**Calculated change in volume per atom and distance to the site's neighbours of point defects in crystals that contain carbon**

We calculated the change in volume per atom and distance to the site's neighbours for 12 point defects in crystals that contain carbon and collected the results in the table below. The method was PET-MAD-S 1.6, and the program was UPET 0.3.1.

```
crystal    crystal structure                      defect  change in volume (%)  mean distance to neighbours (Å)
Nb2CN                   R-3m                      25% Ti                 −2.95                            2.178
TaNbCN                    Pm                       25% O                 −0.88                            2.272
Ti3NbC4                 Pmmm   N-doped, cell of 32 atoms                 −0.42                            2.207
Hf2SnC              P6_3/mmc                     12.5% N                 −0.42                            2.268
Ti3Nb2CN4                 Cm  Ta-doped, cell of 30 atoms                 −0.10                            2.192
HfTa4C5                 C2/m   B-doped, cell of 30 atoms                  0.42                            2.235
Si3Ge2C                I-4m2                    6.67% Al                  0.58                            2.364
Ti6CN5                  C2/m   F-doped, cell of 24 atoms                  1.36                            2.301
NbW2Mo3C6               P3m1                     16.7% B                  1.58                            2.292
TaSiC2                P6_3mc  In-doped, cell of 32 atoms                  3.00                            2.174
SiC7                   P-43m   P-doped, cell of 32 atoms                  4.14                            1.848
Si3GeC2                 Imm2                       10% P                  4.23                            2.241
```

Of all the crystals, Si3Ge2C with 6.67% Al had the largest distance to the site's neighbours (2.364 Å), while P-doped SiC7 had the smallest (1.848 Å). We also compared the distance to the site's neighbours with the change in volume per atom, but in this table the two showed no clear relation. Two crystals with nearly equal distance to the site's neighbours were B-doped HfTa4C5 and Si3GeC2 with 10% P (2.235 Å and 2.241 Å). Even so, the change in volume per atom of B-doped HfTa4C5 was 0.42 % and that of Si3GeC2 with 10% P was 4.23 %.